### Density and mean nearest-neighbour distance of crystals of space group R3m

Below are 20 crystals of space group R3m. We calculated their density and mean nearest-neighbour distance with MACE-MPA-0, using MACE. The mean atomic mass does not come from the calculations. You can get it from the formula alone.

```
crystal	density (g/cm³)	mean nearest-neighbour distance (Å)	mean atomic mass (u)
ZrSi2GeO8	2.2	1.661	29.0
BaCaTi2O6	4.8	2.025	36.9
Mg2Zn2SnO5	4.6	2.028	37.8
HfSi2N4	6.6	1.861	41.5
YGa3B3	4.6	1.947	47.2
Co2Ni2PtSi10	5.7	2.328	47.4
Cu5Se2S3	4.9	2.286	57.2
Ba3TaNbO8	5.6	2.054	62.6
Ga2B2Sb3P	5.4	2.279	69.7
SrHf3O6	9.0	2.145	71.9
Ga4InSbAs4	5.2	2.523	81.5
ScNbCo2Sb2	7.6	2.548	83.2
AlIn3As4	5.0	2.597	83.9
BiSbS3	5.7	2.747	85.4
CoCu2Ag3Sn2	9.2	2.743	93.4
Ti4NiPt3Ge4	9.0	2.526	93.8
TaNbMnMo3	10.8	2.686	102.8
AlGaBiSb	5.6	2.713	106.9
Hg3PbS4	6.7	2.632	117.2
Zr2Rh2BiSb	9.2	2.728	119.8
```

As a rule, a higher mean atomic mass comes with a larger mean nearest-neighbour distance. There may be exceptions. Compare Hg3PbS4 (mean atomic mass 117.2 u, mean nearest-neighbour distance 2.632 Å) with BiSbS3 (mean atomic mass 85.4 u, mean nearest-neighbour distance 2.747 Å). Hg3PbS4 has the higher mean atomic mass, yet the smaller mean nearest-neighbour distance. BiSbS3 has the largest mean nearest-neighbour distance in the table, with 2.747 Å. ZrSi2GeO8 has the smallest mean nearest-neighbour distance, with 1.661 Å.